# Table of volume per atom and density, crystals that contain beryllium

The table lists volume per atom and density for 19 crystals that contain beryllium, calculated with PBE in VASP. The mean atomic mass column comes from the chemical formula, not from the calculations.

| crystal | structure | volume per atom (Å³) | mean atomic mass (u) | density (g/cm³) |
|---|---|---|---|---|
| BePdP3 | P4mm | 18.35 | 42 | 3.77 |
| Be3B2 | C2/m | 7.72 | 10 | 2.09 |
| BePtC3 | cubic perovskite | 12.67 | 48 | 6.29 |
| Be7Te | P3 | 11.55 | 24 | 3.43 |
| BeH2 | C2/m | 7.88 | 4 | 0.78 |
| MgBe2Te3 | Cm | 26.21 | 71 | 4.49 |
| ErBe | Pmma | 19.10 | 88 | 7.66 |
| LiBe | P-1 | 10.57 | 8 | 1.25 |
| BeCdO2 | P1 | 10.66 | 38 | 5.97 |
| Be3CdTe4 | P-4m2 | 25.81 | 81 | 5.23 |
| Be3S | Fm-3m | 10.39 | 15 | 2.36 |
| LiBe4 | Cmmm | 10.87 | 9 | 1.31 |
| Be3CdSe4 | I4mm | 23.22 | 57 | 4.07 |
| BeCd4Te | P6/mmm | 23.41 | 98 | 6.93 |
| BeH2 | Imm2 | 6.40 | 4 | 0.95 |
| ZnBe2Te2Se | I4/mmm | 25.22 | 70 | 4.58 |
| Be3Ga | Cu3Au type | 10.56 | 24 | 3.80 |
| BeSe3 | I4/mmm | 26.50 | 61 | 3.85 |
| Be2Cd2O | I4/mmm | 22.06 | 52 | 3.90 |

Volume per atom is largest for BeSe3, at 26.50 Å³, and smallest for BeH2 (Imm2), at 6.40 Å³. Crystals with a higher mean atomic mass mostly have a larger volume per atom as well.

The tendency does not hold for ErBe and BeSe3. Despite a higher mean atomic mass (88 u against 61 u), ErBe has a smaller volume per atom, 19.10 Å³ against 26.50 Å³. The 3 crystals that contain selenium have a mean volume per atom of 24.98 Å³. The others average 14.64 Å³.